Calculated substitution energy, distance to the site's neighbours and change in volume per atom for point defects in crystals that contain silicon

This table covers 15 point defects in crystals that contain silicon. It shows substitution energy, distance to the site's neighbours and change in volume per atom. Each value is a PET-OMAD-S result from UPET.

\begin{tabular}{lrrrrr}
\hline
crystal & crystal structure & defect & substitution energy (eV) & mean distance to neighbours (Å) & change in volume (\%) \\
\hline
CdSiTeC & P3m1 & Al-doped, cell of 36 atoms & -0.4 & 1.896 & 0.013 \\
HfSiC2 & P6\_3mc & Al-doped, +0.8\% biaxial strain in the (0001) plane, cell of 32 atoms & 0.6 & 2.073 & 0.123 \\
Si3Ge2SnC2 & R3m & Bi-doped, cell of 32 atoms & 1.8 & 2.314 & 1.581 \\
Si9Ge & Cm & P-doped, cell of 30 atoms & 0.1 & 2.331 & -0.561 \\
Si5Ge3C2 & R3m & Ga-doped, cell of 30 atoms & 0.2 & 2.351 & -0.218 \\
Si5Sn & Fmm2 & Ge-doped, cell of 36 atoms & 0.0 & 2.417 & 0.319 \\
CoNi3Si8 & Pmmm & Sb-doped, cell of 24 atoms & 2.0 & 2.446 & 4.095 \\
Si5Ge6Sn & Pmm2 & P-doped, cell of 24 atoms & 0.0 & 2.448 & -0.707 \\
Si6SnC & R3m & Bi-doped, cell of 32 atoms & 1.0 & 2.548 & 0.767 \\
Mo5Si3 & I4/mcm & Ge-doped, cell of 48 atoms & 0.9 & 2.577 & 0.321 \\
Mg2Si2AsP3 & C2 & Sb-doped, cell of 64 atoms & 0.7 & 2.633 & 0.725 \\
Si3Ge4Sn & I2\_12\_12\_1 & Sb-doped, cell of 32 atoms & 0.6 & 2.639 & 2.300 \\
NbSi2 & P6\_422 & V-doped, cell of 27 atoms & 0.4 & 2.640 & -1.415 \\
Ti5Si3C & P6\_3/mcm & Zr-doped, cell of 36 atoms & 0.6 & 2.659 & 1.565 \\
TiTaSi4 & F222 & In-doped, cell of 36 atoms & 1.8 & 2.756 & 1.875 \\
\hline
\end{tabular}

Sb-doped CoNi3Si8 has the largest change in volume per atom in the table, at 4.095 %. V-doped NbSi2 has the smallest change in volume per atom, at −1.415 %. Change in volume per atom and substitution energy tend to move together. Where the change in volume per atom is larger, the substitution energy is mostly higher.

Take Al-doped CdSiTeC and V-doped NbSi2. Al-doped CdSiTeC has the larger change in volume per atom, 0.013 % against −1.415 %. But its substitution energy is lower, −0.4 eV against 0.4 eV. Another case goes against the trend. Compare Sb-doped Si3Ge4Sn with Bi-doped Si6SnC. For change in volume per atom, Sb-doped Si3Ge4Sn leads with 2.300 %, while Bi-doped Si6SnC has 0.767 %. For substitution energy, the order does not follow: Sb-doped Si3Ge4Sn has 0.6 eV, Bi-doped Si6SnC has 1.0 eV, so the value for Sb-doped Si3Ge4Sn is lower. Bi-doped Si3Ge2SnC2 and Zr-doped Ti5Si3C have nearly the same change in volume per atom, 1.581 % and 1.565 %. Their substitution energy differs clearly: 1.8 eV against 0.6 eV.